Each row of the table is one of 14 crystals of three elements. The columns give the volume per atom and maximum atomic spin moment. All entries were obtained with PBEsol in the unnamed plane-wave code.

| crystal | structure | volume per atom (Å³) | max. spin moment of an atom (μB) |
|---|---|---|---|
| HfVO4 | Pmc2_1 | 17.35 | 0.7 |
| CaRuO3 | Imma | 11.22 | 0.7 |
| VSi4C5 | Imm2 | 10.60 | 0.6 |
| ZrRuN2 | P4/mmm | 10.76 | 0.3 |
| TiMn2B6 | R-3m | 7.70 | 1.6 |
| FeAl2O4 | spinel | 9.57 | 3.1 |
| TiCrO4 | Pmn2_1 | 10.69 | 1.6 |
| TaCrC2 | R-3m | 9.75 | 1.5 |
| Fe2SbAs | Amm2 | 14.99 | 1.2 |
| Ti2CrN3 | C2/c | 8.98 | 1.7 |
| Co3Ni4Sn4 | P3m1 | 14.06 | 0.4 |
| Ho3ScN4 | Pm-3m | 13.21 | 3.9 |
| CrAuS2 | R-3m | 16.43 | 2.6 |
| ZrCoH3 | Cmcm | 7.64 | 0.3 |

The volume per atom is almost equal for FeAl2O4 and TaCrC2, at 9.57 Å³ and 9.75 Å³. The maximum atomic spin moment is not. It is 3.1 μB for FeAl2O4 and 1.5 μB for TaCrC2. A crystal's volume per atom gives no clear hint of its maximum atomic spin moment in this set.